Listed below are 21 point defects in crystals that contain indium together with their substitution energy, change in volume per atom and maximum gap near the Fermi level. Each value is the result of an r2SCAN calculation performed in the unnamed code.

```
crystal     crystal structure                      defect  substitution energy (eV)  change in volume (%)  max. gap near the Fermi level (eV)
GaInO3               P6_3/mmc  Hg-doped, cell of 40 atoms                       5.2                   0.8                                1.26
AlIn3N4                 P-43m  Cd-doped, cell of 32 atoms                       5.1                   2.8                                0.53
In2Ge2O7                Fd-3m   S-doped, cell of 44 atoms                       4.0                   3.5                                1.31
InCuO2                   R-3m  Se-doped, cell of 28 atoms                       3.3                   4.9                                0.69
In2Si2O7                Fd-3m  Ge-doped, cell of 44 atoms                       3.1                   1.2                                2.56
AlIn3P4                 P-43m  Ge-doped, cell of 32 atoms                       2.4                   0.9                                1.21
InAlN2                     Cm   P-doped, cell of 32 atoms                       2.2                   3.9                                0.51
Sc3Ga2InN6               P3m1   S-doped, cell of 48 atoms                       1.9                   2.4                                1.47
CuInS2                  I-42d  Ag-doped, cell of 32 atoms                       1.8                  -0.7                                0.43
In5As3P2                 Imm2  Hg-doped, cell of 30 atoms                       1.6                  -0.2                                0.22
Ga3InP4                  Amm2  Te-doped, cell of 32 atoms                       1.3                   3.1                                1.44
InCuSe2                 P-4m2  Pb-doped, cell of 32 atoms                       1.2                   1.6                                0.44
ScAl2In3N6               P31m  Sn-doped, cell of 36 atoms                       1.2                   0.5                                1.61
Sc4In3N7                 C2/m  Sn-doped, cell of 28 atoms                       1.2                  -0.3                                1.75
Ba2In2O5                 Ima2  Ge-doped, cell of 36 atoms                       1.0                  -2.5                                1.32
Al3In4Sb7                  Cm  Bi-doped, cell of 42 atoms                       0.4                   0.4                                0.67
InCuTe2                 I-42d  Ga-doped, cell of 32 atoms                       0.2                  -1.2                                0.46
InS                      Pnnm  Ga-doped, cell of 32 atoms                       0.1                  -0.7                                1.85
InCu7O4                  C2/m   F-doped, cell of 36 atoms                      -0.2                  -5.6                                0.43
Y3Sc2InN6                P3m1  Hf-doped, cell of 36 atoms                      -0.4                  -1.3                                0.80
InGaZnO4                  R3m  Si-doped, cell of 28 atoms                      -0.6                  -0.3                                1.80
```

- Of the crystals in the table, Hg-doped GaInO3 has the highest substitution energy at 5.2 eV, and Si-doped InGaZnO4 the lowest at -0.6 eV.
- As a rule, the crystals whose substitution energy is higher are also those whose change in volume per atom is larger. The tendency is not without exceptions.
- One departure from the trend concerns Hg-doped GaInO3 and P-doped InAlN2. With a substitution energy of 5.2 eV, Hg-doped GaInO3 lies above P-doped InAlN2 at 2.2 eV, but its change in volume per atom, 0.8 %, is smaller than that of P-doped InAlN2, 3.9 %.
- Another exception is found for Ge-doped Ba2In2O5 and Si-doped InGaZnO4. Although Ge-doped Ba2In2O5 has the higher substitution energy, at 1.0 eV against -0.6 eV, its change in volume per atom of -2.5 % is smaller than the -0.3 % obtained for Si-doped InGaZnO4.

Energies are reported for neutral defects, taking the pure elements as the reservoirs for exchanged atoms.